Computed gap between filled and empty levels and maximum atomic spin moment for point defects in crystals that contain scandium

All values below are calculated results, not measurements: gap between filled and empty levels and maximum atomic spin moment of 7 point defects in crystals that contain scandium, obtained with LDA using SIESTA 5.4.2. Geometries come from an earlier relaxation with r2SCAN.

| crystal | crystal structure | defect | gap between filled and empty levels (eV) | max. spin moment of an atom (μB) |
|---|---|---|---|---|
| MgScGaO4 | R3m | Sc vacancy, cell of 27 atoms | 0.00 | 0.60 |
| Sc2AsPO8 | I-4m2 | Sc vacancy (site 1 of 2), cell of 35 atoms | 0.00 | 0.47 |
| ScZn3GaO6 | R3m | Zn vacancy (site 3 of 3), cell of 32 atoms | 0.00 | 0.43 |
| ScInN2 | Pmc2_1 | In vacancy, cell of 31 atoms | 0.15 | 0.59 |
| Sc2SiGeO7 | Cm | 4.76% N | 0.20 | 0.68 |
| ScAl2Ga3N6 | Cm | 8.33% C | 0.22 | 0.63 |
| MgSc2GeO6 | P2_1/c | P-doped, cell of 40 atoms | 0.56 | 0.61 |

Crystals with a larger maximum atomic spin moment tend to have a larger gap between filled and empty levels as well, though not without exceptions. Compare Sc2SiGeO7 with 4.76% N with P-doped MgSc2GeO6: maximum atomic spin moment 0.68 μB against 0.61 μB, so Sc2SiGeO7 with 4.76% N has the larger maximum atomic spin moment. Its gap between filled and empty levels, 0.20 eV, is still smaller than the 0.56 eV of P-doped MgSc2GeO6.